The table lists the densities of states near the Fermi level of 12 crystals of two elements, calculated at the AM05 level with SIESTA. The crystal structures entering these calculations had been optimized with r2SCAN. Unlike the other columns, the mean atomic mass is determined by the formula alone and not by the calculations.

```
crystal	DOS within 0.2 eV of the Fermi level (states/eV per atom)	mean atomic mass (u)
W7Mo (C2/m)	0.48	173
W2B (I4/mcm)	0.58	126
TiHg (P4/nmm)	1.13	124
LaZn2 (Imma)	0.83	90
Pd2Si (P6_3/mmc)	0.45	80
ZrGa2 (Cmmm)	0.34	77
Ru2Si (P6_3/mmc)	1.34	77
Ni2Si (P6_3/mmc)	0.57	48
Mg2Ge (P4/nmm)	0.28	40
Mg2Ge (P-62m)	0.23	40
Mg4Ni3 (C2/m)	0.64	39
Mg2Sc (P6_3/mmc)	1.11	31
```

No consistent trend connects the mean atomic mass with the density of states near the Fermi level in the present data. A similar mean atomic mass does not imply a similar density of states near the Fermi level, as the case of W2B (126 u, 0.58 states/eV per atom) and TiHg (124 u, 1.13 states/eV per atom) shows. The highest density of states near the Fermi level in the table, 1.34 states/eV per atom, belongs to Ru2Si, and the lowest, 0.23 states/eV per atom, to Mg2Ge (P-62m).